Using the unnamed code with r2SCAN+rVV10, the band gap, ionisation energy and electron affinity were calculated for 9 films that contain selenium, and the results are gathered in the table. The structures used here come from a prior relaxation with r2SCAN.

```
crystal               crystal structure    film  band gap (eV)  ionisation energy (eV)  electron affinity (eV)
Zn2SeS(11-20)                      P3m1   9.7 Å           2.69                    6.14                     3.5
CdHg2Te2Se(11-20)                  P3m1   6.9 Å           1.24                    5.33                     4.1
BeAg2SnSe4(100)                     I-4   8.8 Å           1.17                    5.12                     3.9
Cd2Hg3Te3Se2(010)                    Cm   9.2 Å           1.16                    5.46                     4.3
Zn2CdHg3Se3S3(10-10)               P31m  18.5 Å           0.99                    5.82                     4.8
GaInAg2Se4(100)                     I-4  15.0 Å           0.65                    5.90                     5.2
Cu2GeSe3(010)                        Cc  11.9 Å           0.31                    4.92                     4.6
MgZnSe2(10-10)                     R-3m   4.4 Å           0.30                    4.59                     4.3
FeAsSe(001)                      P2_1/c  10.8 Å           0.15                    5.19                     5.0
```

In this set the band gap and the electron affinity pull in opposite directions: where the band gap is larger, the electron affinity is mostly smaller. Zn2CdHg3Se3S3(10-10) does not fit this tendency: its band gap is larger than that of MgZnSe2(10-10) (0.99 eV against 0.30 eV), yet its electron affinity is larger (4.8 eV against 4.3 eV). At one end of the range sits Zn2SeS(11-20), with a band gap of 2.69 eV. At the other end is FeAsSe(001), with 0.15 eV.